**Density, Young's modulus, volume per atom and bulk modulus across a set of crystals of four elements**

For 8 crystals of four elements, the table gives density, Young's modulus, volume per atom and bulk modulus as calculated with rigid-ion Morse in LAMMPS.

| crystal | density (g/cm³) | Young's modulus (GPa) | volume per atom (Å³) | bulk modulus (GPa) |
|---|---|---|---|---|
| SiGe3Sn4O16 (Immm) | 6.438 | 337.2 | 10.5 | 250.4 |
| Zn2GeSnO6 (C2/m) | 6.040 | 202.7 | 11.5 | 155.5 |
| Zr2GeSnO8 (P2/m) | 5.926 | 315.8 | 11.7 | 253.5 |
| Sr2ZrTiO6 (P4/mmm) | 5.157 | 246.3 | 13.2 | 174.1 |
| ZrTiZn2O6 (C2/m) | 4.882 | 209.9 | 12.4 | 159.6 |
| CaMgGe4O10 (P1) | 4.748 | 186.5 | 11.3 | 140.0 |
| CaMgTi2O6 (Imm2) | 3.924 | 246.3 | 10.8 | 185.9 |
| Mg4ScAlO7 (P6_3/mmc) | 3.163 | 131.5 | 11.4 | 152.5 |

- At the top of the range, SiGe3Sn4O16 reaches a Young's modulus of 337.2 GPa. At the bottom stands Mg4ScAlO7 with 131.5 GPa.
- As a rule, a higher Young's modulus goes with a higher bulk modulus in this table.
- Against the trend, the bulk modulus of SiGe3Sn4O16 (250.4 GPa) is lower than that of Zr2GeSnO8 (253.5 GPa), even though the Young's modulus of SiGe3Sn4O16 is higher, 337.2 GPa against 315.8 GPa.